Below are the density of states near the Fermi level and work function of 10 films that contain tantalum. None of these numbers comes from experiment. They were all calculated in SIESTA 5.4.2 at the RPBE level. The structures used here were not relaxed with the same method. They had been relaxed with PBE first.

```
crystal           crystal structure                    film  DOS within 0.2 eV of the Fermi level (states/eV per atom)  work function (eV)
TaNb3O8(010)                   Cmmm                   3.5 Å                                                      0.574                5.17
Ta2Pt6Si3Ge(100)                  –  8 Å, Ta at the surface                                                      0.425                4.47
Ta6CN5(010)                    Amm2                   9.1 Å                                                      0.464                4.30
TaNbAsP(100)                   Imm2                   6.7 Å                                                      0.647                4.26
Ta3CN2(010)                    Amm2                   9.2 Å                                                      0.482                4.08
TaNb3Ru4(010)                  Cmmm                  18.0 Å                                                      0.875                3.81
TaWMo(110)                     Fmm2                   3.9 Å                                                      1.209                3.69
ScTaGe4(110)                   F222                   8.9 Å                                                      0.532                3.52
TaNb5N6(10-10)                P-62m                   4.4 Å                                                      0.832                3.23
TaV(100)                     P2_1/m                   8.3 Å                                                      1.605                3.09
```

A rough rule holds in this set. A higher density of states near the Fermi level tends to come with a smaller work function. Treat it as a tendency only. Not every pair follows the trend. For TaNb3O8(010) the density of states near the Fermi level is 0.574 states/eV per atom and the work function is 5.17 eV. For Ta6CN5(010) they are 0.464 states/eV per atom and 4.30 eV. So TaNb3O8(010) has the higher density of states near the Fermi level, but its work function is larger. Another exception is TaNbAsP(100) compared with ScTaGe4(110). The density of states near the Fermi level of TaNbAsP(100) is higher (0.647 states/eV per atom vs. 0.532 states/eV per atom). Its work function, however, is larger (4.26 eV vs. 3.52 eV). In this set, TaV(100) has the highest density of states near the Fermi level: 1.605 states/eV per atom. Ta2Pt6Si3Ge(100) lies at the other end, with 0.425 states/eV per atom.